Films with (100) faces and their calculated surface energy and work function

Listed below are the calculated surface energy and work function of 9 films with (100) faces. The calculations were done with PBE in VASP.

| crystal | crystal structure | film | surface energy (J/m²) | work function (eV) |
|---|---|---|---|---|
| Mg6SiGeSn(100) | Imm2 | 6.9 Å | 0.741 | 4.1 |
| Li3Mg2(100) | C2/m | 21.6 Å | 0.799 | 3.6 |
| PdSi(100) | P4/nmm | 13.6 Å | 1.098 | 4.7 |
| LaCu2Ge2(100) | I4/mmm | 4.2 Å | 1.186 | 3.9 |
| Zr2SiPb(100) | Pmn2_1 | 6.0 Å | 1.339 | 3.9 |
| ZrHfO4(100) | Cmmm | 3.5 Å | 1.944 | 5.8 |
| NbVAsP(100) | Imm2 | 6.6 Å | 2.218 | 4.6 |
| FeNi(100) | P4/nmm | 3.7 Å | 2.319 | 4.3 |
| HfMoSi(100) | Pnma | 10.4 Å | 2.902 | 3.3 |

Among the crystals in the table, ZrHfO4(100) has the largest work function (5.8 eV) and HfMoSi(100) has the smallest work function (3.3 eV). For these crystals, the surface energy and the work function appear to vary independently of each other.